Calculations with MACE-MPA-0 in MACE supply the lattice parameter a, density and formation energy of 7 crystals of space group Pmm2 that contain nitrogen, which the following table sets side by side. We take the mean atomic mass straight from each formula rather than from the calculations.

```
crystal	a (Å)	mean atomic mass (u)	density (g/cm³)	formation energy (eV/atom)
GaIn3SbN3	3.4761	72.25	6.65	0.089
ZrHfCr2N4	3.0293	53.72	8.92	-0.899
ZrHf2TiN4	3.1870	69.01	10.06	-1.771
ZrHf2VN4	3.1785	69.40	10.21	-1.590
VWCN	2.7638	65.20	11.27	-0.394
WMoN2	2.8180	76.95	12.96	-0.329
Ta2WMoN4	2.8553	87.21	13.95	-0.699
```

Where the density is higher, the lattice parameter a tends to be smaller. Compare Ta2WMoN4 with VWCN. The density is higher for Ta2WMoN4, 13.95 g/cm³ against 11.27 g/cm³, and still the lattice parameter a of Ta2WMoN4 is larger: 2.8553 Å against 2.7638 Å.